Crystals of four elements: minimum direct gaps

The minimum direct gaps given here for 12 crystals of four elements are computed values. They come from PBE calculations carried out with CP2K. The geometries used here come from an earlier relaxation with PBEsol. Unlike the other columns, the mean atomic mass is not computed. It is fixed by the composition.

| crystal | structure | mean atomic mass (u) | minimum direct gap (eV) |
|---|---|---|---|
| BaAl2Si2O8 | P-3 | 28.9 | 5.230 |
| YScTi2O7 | C2 | 31.1 | 3.862 |
| LaScNb2O8 | I-4 | 41.5 | 3.517 |
| Ba3HfSn2O9 | P-3m1 | 64.8 | 2.849 |
| Li2ZrMoO6 | R3 | 29.7 | 2.797 |
| BaZrGa2O6 | R32 | 46.4 | 2.655 |
| Na2MoSnO6 | R-3 | 35.7 | 2.506 |
| NaLiTa2O6 | P4/mmm | 48.8 | 2.441 |
| LiHgPO4 | Pnma | 43.2 | 1.632 |
| YScIn2N4 | Cm | 52.4 | 1.346 |
| Ga2InAsP2 | Imm2 | 65.2 | 0.699 |
| BaSrPdO3 | Imm2 | 63.2 | 0.694 |

Of all crystals listed, BaAl2Si2O8 has the largest minimum direct gap (5.230 eV). BaSrPdO3 has the smallest minimum direct gap (0.694 eV). Minimum direct gap and mean atomic mass tend to move in opposite directions. Where the minimum direct gap is larger, the mean atomic mass is usually lower. The trend does not hold for Ba3HfSn2O9 and LiHgPO4. Ba3HfSn2O9 has a larger minimum direct gap than LiHgPO4 (2.849 eV and 1.632 eV). Its mean atomic mass of 64.8 u is still higher than the 43.2 u of LiHgPO4. Compare Ba3HfSn2O9 and Li2ZrMoO6. Their minimum direct gaps are 2.849 eV and 2.797 eV, nearly equal. Their mean atomic masses are 64.8 u and 29.7 u, clearly different. Some of these crystals exist only on paper. Calculations of this kind do not show whether all of them can be made.